Crystals of two elements and their band gaps

The table holds calculated band gaps. It covers 10 crystals of two elements. The calculations used PBE+D3(BJ) in VASP 6.6.1. The mass column needs no calculation. The formula fixes it.

\begin{tabular}{lrrr}
\hline
crystal & structure & mean atomic mass (u) & band gap (eV) \\
\hline
BN & zinc blende & 12.41 & 4.47 \\
BN & P-3m1 & 12.41 & 4.27 \\
BN & P2\_1/m & 12.41 & 4.06 \\
NaI & rock salt & 74.95 & 3.79 \\
BN & Imm2 & 12.41 & 3.54 \\
GaSb3 & I4mm & 108.75 & 0.00 \\
MnS & zinc blende & 43.50 & 0.00 \\
Be2Al & P6/mmm & 15.00 & 0.00 \\
Ti3Al & Fm-3m & 42.65 & 0.00 \\
TiAl3 & I4/mmm & 32.20 & 0.00 \\
\hline
\end{tabular}

In most cases a higher mean atomic mass goes with a smaller band gap. This is a tendency, not a law. An exception: NaI has a higher mean atomic mass than Be2Al (74.95 u against 15.00 u). Its band gap is larger all the same (3.79 eV against 0.00 eV). The mean band gap is 4.08 eV for the 4 crystals that contain boron, and 0.63 eV for the rest.